Below are 18 crystals that contain yttrium with their longitudinal speed of sound, Young's modulus, volume per atom and Debye temperature, each calculated with PBE using the unnamed plane-wave code. Some of these crystals exist only on paper, and calculations of this kind cannot show whether all of them can be made.

| crystal | structure | longitudinal speed of sound (km/s) | Young's modulus (GPa) | volume per atom (Å³) | elastic Debye temperature (K) |
|---|---|---|---|---|---|
| CsYZnTe3 | Cmcm | 2.484 | 24.25 | 37.63 | 137.56 |
| LiYTe2 | R3m | 2.442 | 10.82 | 37.53 | 100.44 |
| YBi | rock salt | 3.496 | 77.34 | 31.73 | 207.23 |
| KYS2 | R-3m | 5.134 | 68.74 | 26.18 | 335.87 |
| Y4NiPt3Sb4 | P-43m | 4.295 | 125.75 | 23.54 | 274.31 |
| Y4Ni3PtSb4 | P-43m | 4.627 | 132.19 | 22.20 | 309.97 |
| LuYSe2F2 | R-3m | 4.244 | 80.32 | 20.97 | 271.83 |
| Y2Sc3GaN6 | R3 | 6.671 | 132.76 | 14.55 | 458.58 |
| Y2O3 | P2_1/m | 5.916 | 107.07 | 13.93 | 375.90 |
| YGaIn2O6 | P-6m2 | 5.835 | 122.09 | 13.56 | 387.00 |
| YHF | half-Heusler | 5.492 | 94.88 | 13.29 | 395.99 |
| Y2ScAlO6 | R3 | 7.386 | 185.27 | 12.38 | 562.78 |
| Y2Si3N4O3 | P-42_1m | 8.094 | 227.94 | 12.01 | 670.10 |
| LuYAl2O6 | P-3m1 | 7.074 | 223.11 | 11.81 | 562.46 |
| YSc4AlN6 | Cm | 8.762 | 305.05 | 11.64 | 765.55 |
| YSc3AlN5 | R3m | 8.876 | 315.11 | 11.52 | 768.90 |
| YCoO3 | Pnma | 7.189 | 241.19 | 10.47 | 588.11 |
| LuYAl2O6 | Imm2 | 6.865 | 245.20 | 10.32 | 577.76 |

As a rule, a larger volume per atom goes with a lower Debye temperature in this table. KYS2 runs against this: its volume per atom is larger than that of LuYSe2F2 (26.18 Å³ against 20.97 Å³), but its Debye temperature is higher (335.87 K against 271.83 K).